Calculations with PBE+D3 in GPAW supplied the minimum direct gap, electron affinity and ionisation energy of the 6 sheets that contain tin shown in the table. The crystal structures were relaxed beforehand with PBE+D3(BJ).

```
crystal,form,minimum direct gap (eV),electron affinity (eV),ionisation energy (eV)
SnS2,2 layers,1.7,5.263,6.721
GeSnS4,3 layers,1.1,5.601,6.446
Mg2SnBr6,2 layers,3.2,3.451,6.277
SnSe2,"parallel, Se over Se",1.1,5.024,5.753
SnO,4 layers,1.8,3.937,4.208
SnPbO2,4 layers,1.6,2.657,3.430
```

The ionisation energy ranges from 3.430 eV for SnPbO2 to 6.721 eV for SnS2. In most pairs of crystals, the one whose electron affinity is larger also has the higher ionisation energy. GeSnS4 has a larger electron affinity than SnS2 (5.601 eV against 5.263 eV), yet its ionisation energy is lower, at 6.446 eV against 6.721 eV.